Poisson's ratio, elastic constant C44, longitudinal speed of sound and elastic constant C12 of crystals of space group R3

This table holds calculated Poisson's ratio, elastic constant C44, longitudinal speed of sound and elastic constant C12 for 9 crystals of space group R3. The method was PBE, run in the unnamed plane-wave code.

\begin{tabular}{lrrrr}
\hline
crystal & Poisson's ratio & C44 (GPa) & longitudinal speed of sound (km/s) & C12 (GPa) \\
\hline
Mg2TiSiO6 & 0.268 & 79.8 & 8.942 & 143 \\
MgZnSiGeO6 & 0.288 & 54.9 & 7.622 & 140 \\
Mg2ZrSiO6 & 0.256 & 77.1 & 7.892 & 136 \\
YScAlBiO6 & 0.312 & 60.5 & 6.141 & 135 \\
Mg2HfSiO6 & 0.257 & 74.7 & 6.896 & 134 \\
Mg2SiSnO6 & 0.260 & 70.5 & 7.622 & 127 \\
Li2TaNbO6 & 0.248 & 60.6 & 5.857 & 55 \\
Ga7Sb3AsP3 & 0.230 & 34.5 & 4.742 & 33 \\
Ga7Sb3As4 & 0.237 & 29.3 & 4.280 & 30 \\
\hline
\end{tabular}

Here longitudinal speed of sound and elastic constant C12 mostly rise together. A higher longitudinal speed of sound usually comes with a higher elastic constant C12. Mg2SiSnO6 and YScAlBiO6 break the pattern. With 7.622 km/s against 6.141 km/s, Mg2SiSnO6 has the higher longitudinal speed of sound. Its elastic constant C12 of 127 GPa is lower than the 135 GPa of YScAlBiO6.